**Calculated formation energy, mean nearest-neighbour distance and density of crystals of space group R3m that contain lead**

The table lists the formation energy, mean nearest-neighbour distance and density of 12 crystals of space group R3m that contain lead. The values were calculated with PBE in CP2K 2026.2.

<table>
<tr><th>crystal</th><th>formation energy (eV/atom)</th><th>mean nearest-neighbour distance (Å)</th><th>density (g/cm³)</th></tr>
<tr><td>CdPbTeSe</td><td>-0.4769</td><td>3.0200</td><td>7.4</td></tr>
<tr><td>CdPbTe2</td><td>-0.3224</td><td>2.9528</td><td>5.6</td></tr>
<tr><td>CdPbSeS</td><td>-0.5111</td><td>2.8717</td><td>7.1</td></tr>
<tr><td>HgPbTeSe</td><td>-0.2447</td><td>2.8536</td><td>6.4</td></tr>
<tr><td>ZnPbTeSe</td><td>-0.4586</td><td>2.6869</td><td>5.6</td></tr>
<tr><td>Ge3Pb</td><td>0.1810</td><td>2.5768</td><td>6.1</td></tr>
<tr><td>Si9Pb</td><td>0.1615</td><td>2.3897</td><td>3.4</td></tr>
<tr><td>Si3Sn2Pb2C3</td><td>0.4162</td><td>2.2970</td><td>6.7</td></tr>
<tr><td>Si3Ge3PbC</td><td>0.4163</td><td>2.2160</td><td>5.2</td></tr>
<tr><td>Si3Ge3Pb2C2</td><td>0.5067</td><td>2.2141</td><td>6.0</td></tr>
<tr><td>GePbCO</td><td>0.3187</td><td>2.1564</td><td>7.6</td></tr>
<tr><td>Si3Pb2C5</td><td>0.7346</td><td>1.9747</td><td>6.9</td></tr>
</table>

The formation energy of Si3Pb2C5 is 0.7346 eV/atom. This is the highest value in the table. The formation energy of CdPbSeS is the lowest, at -0.5111 eV/atom. Crystals with a larger mean nearest-neighbour distance mostly have a lower formation energy. Si3Ge3PbC and GePbCO are an exception. Si3Ge3PbC has the larger mean nearest-neighbour distance (2.2160 Å against 2.1564 Å). Yet its formation energy is higher, at 0.4163 eV/atom against 0.3187 eV/atom. The mean formation energy is -0.4228 eV/atom for the 4 crystals that contain selenium. It is 0.3016 eV/atom for the rest.